**Calculated bulk modulus and band gap of crystals of space group P3m1 that contain sulfur**

The table gives bulk modulus and band gap for 8 crystals of space group P3m1 that contain sulfur, calculated with PBEsol in Quantum ESPRESSO.

```
crystal   bulk modulus (GPa)  band gap (eV)
Be2HgS3                78.12          1.069
Cd2HgS3                61.03          0.281
CdHgSeS                55.32          0.000
Cd3TeS2                52.04          0.000
Mg2TeS                 43.81          1.446
CdHgTeS                48.11          0.000
Zn3TeSeS               61.72          0.346
Cd4TeS3                54.12          0.000
```

Knowing the band gap of a crystal in this table says little about its bulk modulus. The 5 crystals that contain cadmium have a mean band gap of 0.056 eV. The others average 0.954 eV. The band gaps here come from PBEsol, which usually gives smaller values than measurement. Some of these crystals exist only on paper. Calculations of this sort do not show whether they can all be made.